For 9 crystals that contain cadmium, the maximum zone-centre phonon frequencies without LO shift below were computed with LDA using SIESTA 5.4.2. The mean atomic mass follows directly from the formula.

| crystal | structure | max. phonon at Γ, no LO shift (cm⁻¹) | mean atomic mass (u) |
|---|---|---|---|
| ZnCdSe2 | P3m1 | 225 | 83.9 |
| CdHg4S5 | I-4m2 | 297 | 107.5 |
| Cd2Pt | antifluorite | 154 | 140.0 |
| CdPbO3 | R-3 | 544 | 73.5 |
| CdCuSb | half-Heusler | 174 | 99.2 |
| Zn3CdO4 | P3m1 | 597 | 46.6 |
| CdPbTeS | R3m | 189 | 119.8 |
| CaCd3O4 | Pm-3m | 419 | 55.2 |
| CdCu2GeSe4 | I-42m | 269 | 78.5 |

Broadly, mean atomic mass and maximum zone-centre phonon frequency without LO shift run opposite, so a higher mean atomic mass usually means a lower maximum zone-centre phonon frequency without LO shift. The trend fails for CdHg4S5 against ZnCdSe2. With the higher mean atomic mass (107.5 u against 83.9 u), CdHg4S5 has the higher maximum zone-centre phonon frequency without LO shift (297 cm⁻¹ against 225 cm⁻¹). The maximum zone-centre phonon frequency without LO shift ranges from 154 cm⁻¹ for Cd2Pt to 597 cm⁻¹ for Zn3CdO4.